Density, mean nearest-neighbour distance and formation energy of crystals of space group P-62m

Below you find the density, mean nearest-neighbour distance and formation energy of 8 crystals of space group P-62m. None of these values were measured. They were calculated with MACE-MPA-0 in MACE.

```
crystal	density (g/cm³)	mean nearest-neighbour distance (Å)	formation energy (eV/atom)
Na2WSe4	5.4	2.6738	-0.5215
ZrWSi	10.0	2.6289	-0.6001
HfReSi	13.7	2.5850	-0.7830
Ti3Pt3Si2Ge	10.3	2.5141	-0.8918
Fe6Ge2C	8.3	2.2515	-0.0043
Ge5C	5.4	2.0948	0.2767
TaN	14.5	2.0624	-1.0354
VN	5.8	1.9083	-0.8740
```

Now compare the formation energy with the density. Crystals with a higher formation energy mostly have a lower density. This is a tendency, not a strict rule. Here is one exception. The formation energy of ZrWSi is -0.6001 eV/atom, and that of VN is -0.8740 eV/atom. So ZrWSi has the higher formation energy. But the density of ZrWSi is higher: 10.0 g/cm³, compared with 5.8 g/cm³ for VN. Some crystals contain germanium. There are 3 of them. On average, their formation energy is -0.2065 eV/atom. For the others, the average is -0.7628 eV/atom. Let us start with the formation energy. Ge5C has the highest formation energy in the table, at 0.2767 eV/atom. TaN has the lowest, at -1.0354 eV/atom.